I calculated the maximum atomic spin moment, gap between filled and empty levels and change in volume per atom for 8 point defects in crystals that contain niobium with PBE, using the unnamed plane-wave code, and put the results in the table below.

| crystal | crystal structure | defect | max. spin moment of an atom (μB) | gap between filled and empty levels (eV) | change in volume (%) |
|---|---|---|---|---|---|
| NbFeO4 | I-4m2 | Zn-doped, cell of 48 atoms | 3.55 | 0.000 | 0.1 |
| NaLiTaNbO6 | R3 | Ni-doped, cell of 40 atoms | 1.16 | 0.000 | 0.1 |
| NbAu3Se3S | R3m | Mo-doped, cell of 32 atoms | 0.54 | 0.000 | 0.1 |
| NbAlO4 | C2/m | N-doped, cell of 48 atoms | 0.54 | 0.778 | 0.4 |
| Nb2O5 | Pbam | N-doped, cell of 28 atoms | 0.49 | 0.609 | 4.8 |
| TaNbAl2N4O2 | P1 | 12.5% C | 0.39 | 0.942 | 1.9 |
| Lu2TaNbO8 | P2 | Br-doped, cell of 24 atoms | 0.37 | 0.341 | 12.5 |
| TaNb2BiO10 | Amm2 | Mo-doped, cell of 28 atoms | 0.14 | 0.021 | 0.8 |

Broadly, the crystals with a larger change in volume per atom are the ones with a larger gap between filled and empty levels, though there are exceptions. Br-doped Lu2TaNbO8 and N-doped NbAlO4 go against it. The change in volume per atom of Br-doped Lu2TaNbO8 is larger than that of N-doped NbAlO4 (12.5 % and 0.4 %), but the gap between filled and empty levels of Br-doped Lu2TaNbO8 is smaller: 0.341 eV compared with 0.778 eV.